The table lists the density and mean nearest-neighbour distance of 17 crystals of space group Cm, all calculated with optB88-vdW in SIESTA.

| crystal | density (g/cm³) | mean nearest-neighbour distance (Å) |
|---|---|---|
| Rb2KNaS6 | 2.6 | 2.56 |
| Si6GeC | 2.8 | 2.18 |
| NaLiSi4N6 | 3.0 | 1.81 |
| Al4SbN3 | 3.7 | 2.00 |
| ZrNi2GeN4 | 4.5 | 1.89 |
| Si3Ge4Sn2C | 4.6 | 2.31 |
| Cd3Te2S | 5.3 | 2.70 |
| GaAsTeSe2 | 5.5 | 2.69 |
| GaSbTeSe2 | 5.7 | 2.78 |
| GeBiSbSe4 | 6.2 | 2.82 |
| Ni2TeS | 6.4 | 2.25 |
| Zr2HfMoC4 | 8.1 | 2.27 |
| Zr2HfMoC2N2 | 8.5 | 2.26 |
| In5Ag4Au3 | 10.5 | 2.85 |
| Hf3Nb3C2N4 | 10.7 | 2.24 |
| Nb3W3C5 | 11.4 | 2.14 |
| Ta3W3C5 | 15.1 | 2.18 |

Ta3W3C5 has the highest density in the table, 15.1 g/cm³, while Rb2KNaS6 has the lowest, 2.6 g/cm³. Knowing the mean nearest-neighbour distance here tells you little about the density. For the 3 crystals that contain silicon, the mean density comes to 3.5 g/cm³. The others average 7.4 g/cm³. Same mean nearest-neighbour distance roughly, 2.18 Å for Si6GeC and 2.14 Å for Nb3W3C5, but a clear gap in density, 2.8 g/cm³ against 11.4 g/cm³.